### Exercise: comparing elastic constant C33, elastic constant C44, bulk modulus and mean nearest-neighbour distance across crystals that contain silicon

The following table collects the elastic constant C33, elastic constant C44, bulk modulus and mean nearest-neighbour distance for 12 crystals that contain silicon. Every entry comes from a calculation with PET-OMat-S in UPET 0.3.1.

```
crystal              C33 (GPa)  C44 (GPa)  bulk modulus (GPa)  mean nearest-neighbour distance (Å)
SiC2 (P3m1)                655        187                 245                                 1.72
Si5PbN8 (I-4)              307        140                 213                                 1.77
Ni2Mo3Si10 (I4/mmm)        310        114                 162                                 2.42
Ti6SiSnB (P-6)             195         95                 131                                 2.52
Co4NiSi10 (I4/m)           224         77                 163                                 2.31
Ni3PdSi2 (P-3m1)           229         60                 188                                 2.38
SiGe2Pb (P-4m2)             69         33                  48                                 2.55
NbSiC2 (P-4m2)             301         31                 184                                 1.97
TaAl5Si2C4 (P-3m1)         235         25                 126                                 2.18
Si2Ge3Sn5 (R3m)             92         24                  44                                 2.61
Na6SiTe (P-6m2)             33          6                  16                                 2.97
AuSi (NiAs type)           155          3                 103                                 2.65
```

In most rows, the mean nearest-neighbour distance is smaller when the bulk modulus is higher. This is a tendency rather than a strict rule. An exception appears with Ni2Mo3Si10 and TaAl5Si2C4. Although Ni2Mo3Si10 has the higher bulk modulus (162 GPa against 126 GPa), its mean nearest-neighbour distance of 2.42 Å is larger than the 2.18 Å of TaAl5Si2C4. Reading down the bulk modulus column, SiC2 has the highest value at 245 GPa, and Na6SiTe has the lowest at 16 GPa.